For 9 crystals that contain aluminium, the minimum direct gaps were computed with PBE using Elk 10.4.9, and the results are collected in the following table. These calculations start from structures relaxed with a different method, PBEsol. No calculation is involved in the mean atomic mass, which is determined by the formula.

```
crystal      structure  minimum direct gap (eV)  mean atomic mass (u)
AlGa2As2P        I-4m2                      1.3                    58
ScAlN2            R-3m                      2.6                    25
AlBP2              R3m                      1.5                    25
Al3InSb2As2      P-4m2                      0.9                    74
AlGaIn2O6           R3                      2.2                    42
Al2AsP          Pmn2_1                      1.7                    40
AlInP2            P3m1                      1.6                    51
Al2AsP             R3m                      2.2                    40
Al2GaSb3          P3m1                      0.5                    81
```

When the crystals are compared in pairs, the one with the larger minimum direct gap usually has the lower mean atomic mass. Compare AlGaIn2O6 and AlBP2: the minimum direct gap is larger for AlGaIn2O6 (2.2 eV against 1.5 eV), whereas the mean atomic mass of AlGaIn2O6 is higher (42 u against 25 u). This does not follow the tendency. The smallest minimum direct gap was calculated for Al2GaSb3, 0.5 eV, whereas ScAlN2 reaches the largest minimum direct gap in the set, 2.6 eV.